**Crystals with the rock-salt structure: lattice parameter a and density of states near the Fermi level**

The following table collects the calculated lattice parameter a and density of states near the Fermi level of 11 crystals with the rock-salt structure. The calculations were carried out in VASP at the PBE level.

```
crystal,a (Å),DOS within 0.2 eV of the Fermi level (states/eV per atom)
YBi,6.3299,0.15
InTe,6.2869,0.51
CaSi,6.0616,1.95
AgTe,5.8517,0.55
YP,5.6688,0.11
PdSi,5.0577,0.54
PdS,5.0526,0.58
TmN,4.8256,3.50
HfC,4.6471,0.14
MoN,4.3374,0.85
TiC,4.3342,0.15
```

The lattice parameter a ranges from 4.3342 Å for TiC to 6.3299 Å for YBi. A relation between the density of states near the Fermi level and the lattice parameter a is not apparent from these data.